**Crystals with the rock-salt structure: maximum zone-centre phonon frequency without LO shift and mean nearest-neighbour distance**

Calculations with PET-OMAD-S, run in UPET 0.3.1, provide the maximum zone-centre phonon frequency without LO shift and mean nearest-neighbour distance of the 8 crystals with the rock-salt structure listed below.

| crystal | max. phonon at Γ, no LO shift (cm⁻¹) | mean nearest-neighbour distance (Å) |
|---|---|---|
| SnBi | 64 | 3.129 |
| KI | 93 | 3.503 |
| BaSe | 106 | 3.281 |
| LaTe | 145 | 3.195 |
| LaSe | 161 | 3.010 |
| SrS | 183 | 2.985 |
| LaS | 228 | 2.912 |
| ScN | 340 | 2.233 |

A larger mean nearest-neighbour distance is usually accompanied by a lower maximum zone-centre phonon frequency without LO shift in this table. Not every crystal fits. BaSe has a larger mean nearest-neighbour distance than SnBi (3.281 Å against 3.129 Å), but a higher maximum zone-centre phonon frequency without LO shift (106 cm⁻¹ against 64 cm⁻¹). The mean nearest-neighbour distance ranges from 2.233 Å for ScN to 3.503 Å for KI.